Calculated mean nearest-neighbour distance, static permittivity and electronic permittivity for crystals of space group C2/m

The table lists the mean nearest-neighbour distance, static permittivity and electronic permittivity of 9 crystals of space group C2/m, calculated with PBEsol in the unnamed plane-wave code.

```
crystal     mean nearest-neighbour distance (Å)  static relative permittivity  electronic relative permittivity
Si3GeO8                                  1.7774                         11.87                             3.697
Sr4GeSnO8                                2.0811                         19.30                             4.055
NbGaO4                                   1.8837                         15.79                             4.574
Y2C3N6                                   1.4253                         11.18                             4.645
CaMg2Hg3O6                               2.0230                          8.52                             4.915
Ba2LaNbO6                                2.1682                         49.51                             4.938
ZrSi4GeN8                                1.8503                         30.48                             6.830
Sc2Al3GaN6                               2.0710                         32.75                             7.533
Sc2Ga2InN5                               2.1557                         73.07                             9.195
```

Of all entries, Ba2LaNbO6 has the largest mean nearest-neighbour distance, at 2.1682 Å, and Y2C3N6 the smallest, at 1.4253 Å. Broadly, a larger mean nearest-neighbour distance goes with a higher static permittivity in this set. Despite a mean nearest-neighbour distance of 2.0230 Å, larger than the 1.7774 Å of Si3GeO8, CaMg2Hg3O6 has a static permittivity of 8.52, which is lower than the 11.87 of Si3GeO8.